**Calculated maximum shift of a host atom and density of states near the Fermi level for point defects in crystals that contain aluminium**

I ran PBEsol calculations in Quantum ESPRESSO 7.5 for 14 point defects in crystals that contain aluminium, and the table gives the resulting maximum shift of a host atom and density of states near the Fermi level.

```
crystal,crystal structure,defect,max. shift of a host atom (Å),DOS within 0.4 eV of the Fermi level (states/eV per atom)
AlFe3Co2,P4/mmm,"C interstitial, cell of 25 atoms",0.369,0.849
AlPtMo6,Pm-3,"Pt vacancy, cell of 31 atoms",0.055,0.746
AlRu,CsCl type,"Al-on-Ru antisite, cell of 32 atoms",0.103,0.635
Ti4Nb3Al9,P4/mmm,"Nb-on-Al antisite (next to 8 Al and 4 Ti), cell of 32 atoms",0.106,0.613
ZrHf5Al2N2,Cm,"Hf vacancy (site 2 of 5), cell of 29 atoms",0.163,0.547
Ti3Al8Mo,Imm2,"Ti vacancy (site 1 of 3), cell of 23 atoms",0.150,0.523
Zr4Al2CN,P-3m1,"N vacancy, cell of 31 atoms",0.063,0.504
AlMo3,Pm-3n,"Al-on-Mo antisite, cell of 32 atoms",0.043,0.492
TiNbAlC,P-3m1,"Ti interstitial, cell of 33 atoms",1.708,0.451
Al5Ni2,P6_3/mmc,"Al-on-Ni antisite (12-fold site), cell of 28 atoms",0.250,0.344
Zr2Al4C5,R-3m,"Zr vacancy, cell of 32 atoms",0.138,0.344
Zr6AlSiC4,P-6m2,"Zr vacancy (site 1 of 3), cell of 35 atoms",0.354,0.329
AlCu,P4/mmm,"Cu vacancy, +1.5% biaxial strain in the (001) plane, cell of 31 atoms",0.135,0.299
Al5W,P6_322,"Al vacancy (site 1 of 3), cell of 35 atoms",0.136,0.266
```

The maximum shift of a host atom did not follow the density of states near the Fermi level in any clear way here. Taking only the 3 crystals that contain titanium, I got a mean maximum shift of a host atom of 0.655 Å. The others gave a mean of 0.164 Å. In terms of maximum shift of a host atom, the Ti interstitial in TiNbAlC was at the top with 1.708 Å and the Al-on-Mo antisite in AlMo3 at the bottom with 0.043 Å.